Calculated values for films with (001) faces that contain tantalum, mean nearest-neighbour distance and surface energy

This memo covers 11 films with (001) faces that contain tantalum. Their mean nearest-neighbour distance and surface energy come from EAM calculations run in LAMMPS 22 Jul 2025 and are given in the table that follows.

| crystal | crystal structure | film | mean nearest-neighbour distance (Å) | surface energy (J/m²) |
|---|---|---|---|---|
| Ta2Mo5(001) | I4/mmm | 11.1 Å | 2.76 | 2.3 |
| TaW2Mo(001) | C2/c | 4.5 Å | 2.70 | 2.3 |
| TaNi2(001) | I4/mmm | 3.9 Å | 2.62 | 1.7 |
| TaNi3(001) | Pmmn | 9.0 Å | 2.48 | 2.7 |
| Ta8Au(001) | I4/mmm | 3.4 Å | 2.69 | 2.3 |
| TaW6(001) | C2/m | 7.0 Å | 2.72 | 3.0 |
| TaW2(001) | Fmmm | 6.7 Å | 2.77 | 2.5 |
| TaMo2(001) | Cmcm | 11.2 Å | 2.74 | 2.2 |
| Ta6Mo(001) | C2/m | 21.7 Å | 2.80 | 2.4 |
| Ta(001) | bcc | 5.0 Å | 2.83 | 2.0 |
| Ta2Mo(001) | Fmmm | 6.8 Å | 2.75 | 2.1 |

Of the crystals listed, Ta(001) has the largest mean nearest-neighbour distance (2.83 Å) and TaNi3(001) has the smallest mean nearest-neighbour distance (2.48 Å). Comparing the surface energy column with the mean nearest-neighbour distance column, we find no clear pattern between the two.